### Crystals with the cubic Laves structure compared by lattice parameter a and density

We calculated the lattice parameter a and density of 11 crystals with the cubic Laves structure with PBE, using VASP, and collected the results in the table below. The mean atomic mass needs no calculation of this kind, since the formula fixes it.

```json
[
  {"crystal": "Ni2N", "mean atomic mass (u)": 44, "a (Å)": 6.41, "density (g/cm³)": 6.6},
  {"crystal": "Sr2Be", "mean atomic mass (u)": 61, "a (Å)": 9.88, "density (g/cm³)": 2.5},
  {"crystal": "Ca2Sc", "mean atomic mass (u)": 42, "a (Å)": 9.55, "density (g/cm³)": 1.9},
  {"crystal": "K2Ta", "mean atomic mass (u)": 86, "a (Å)": 9.11, "density (g/cm³)": 4.6},
  {"crystal": "AlCd2", "mean atomic mass (u)": 84, "a (Å)": 8.26, "density (g/cm³)": 6.0},
  {"crystal": "Co2Ru", "mean atomic mass (u)": 73, "a (Å)": 6.61, "density (g/cm³)": 10.1},
  {"crystal": "CdCo2", "mean atomic mass (u)": 77, "a (Å)": 6.93, "density (g/cm³)": 9.2},
  {"crystal": "Tm2Ta", "mean atomic mass (u)": 173, "a (Å)": 8.37, "density (g/cm³)": 11.7},
  {"crystal": "Pd2Os", "mean atomic mass (u)": 134, "a (Å)": 7.16, "density (g/cm³)": 14.6},
  {"crystal": "CuRu2", "mean atomic mass (u)": 89, "a (Å)": 7.10, "density (g/cm³)": 9.9},
  {"crystal": "Rb2Ru", "mean atomic mass (u)": 91, "a (Å)": 9.44, "density (g/cm³)": 4.3}
]
```

The lattice parameter a is largest for Sr2Be (9.88 Å) and smallest for Ni2N (6.41 Å). Crystals with a larger lattice parameter a tend to have a lower density, though not in every case. One exception is Tm2Ta compared with Ni2N: Tm2Ta has the larger lattice parameter a of the two (8.37 Å against 6.41 Å), yet its density is higher (11.7 g/cm³ against 6.6 g/cm³). AlCd2 and Tm2Ta have nearly the same lattice parameter a (8.26 Å and 8.37 Å), but clearly different densities: 6.0 g/cm³ for AlCd2 and 11.7 g/cm³ for Tm2Ta.